**Density, mean nearest-neighbour distance and formation energy across a set of crystals that contain niobium**

For this exercise we calculated the density, mean nearest-neighbour distance and formation energy of 7 crystals that contain niobium with r2SCAN, using VASP 6.6.1, and collected the results in the table. The mean atomic mass is included for comparison. It is taken from the formula and does not depend on the calculations.

<table>
<tr><th>crystal</th><th>density (g/cm³)</th><th>mean nearest-neighbour distance (Å)</th><th>mean atomic mass (u)</th><th>formation energy (eV/atom)</th></tr>
<tr><td>TaNbS5 (I4mm)</td><td>3.02</td><td>2.32</td><td>62</td><td>-0.62</td></tr>
<tr><td>NbAs2 (Pa-3)</td><td>6.28</td><td>2.57</td><td>81</td><td>0.08</td></tr>
<tr><td>Ti3Nb2V2N7 (R3m)</td><td>6.53</td><td>2.11</td><td>38</td><td>-1.51</td></tr>
<tr><td>ZrHfNbAlO8 (I-4)</td><td>6.80</td><td>1.89</td><td>43</td><td>-3.47</td></tr>
<tr><td>Zr3NbN4 (Imma)</td><td>7.48</td><td>2.25</td><td>53</td><td>-1.77</td></tr>
<tr><td>ZrNb7N8 (Cmmm)</td><td>8.12</td><td>2.19</td><td>53</td><td>-1.26</td></tr>
<tr><td>Nb15Ga (Pm-3m)</td><td>8.52</td><td>2.84</td><td>91</td><td>-0.05</td></tr>
</table>

Sorting the crystals by formation energy does not bring any order into the density. The density ranges from 3.02 g/cm³ for TaNbS5 to 8.52 g/cm³ for Nb15Ga.